# Computed values of work function and mean nearest-neighbour distance for films with (11-20) faces

Listed in the table are the work function and mean nearest-neighbour distance of 9 films with (11-20) faces, computed with PBEsol using the VASP 6.6.1 code.

| crystal | crystal structure | film | work function (eV) | mean nearest-neighbour distance (Å) |
|---|---|---|---|---|
| PdPt(11-20) | R-3m | 8.2 Å | 5.20 | 2.6629 |
| NbB2(11-20) | P6/mmm | 9.3 Å | 4.74 | 1.9753 |
| MgAl2AgAu2(11-20) | P-3m1 | 9.0 Å | 4.58 | 2.6827 |
| Ag3Au(11-20) | R-3m | 5.8 Å | 4.50 | 2.7661 |
| RuRe(11-20) | R-3m | 9.5 Å | 4.45 | 2.5622 |
| CdAg(11-20) | WC type | 6.0 Å | 4.20 | 2.8032 |
| TaNbCN(11-20) | R3m | 7.8 Å | 3.96 | 2.0934 |
| Ta3Nb2C5(11-20) | – | 8 Å, Nb at the surface | 3.78 | 2.1392 |
| SrMn2P2(11-20) | P-3m1 | 7.5 Å | 3.34 | 2.3804 |

The work function ranges from 3.34 eV for SrMn2P2(11-20) up to 5.20 eV for PdPt(11-20). In this table the mean nearest-neighbour distance and the work function show no clear relation to each other.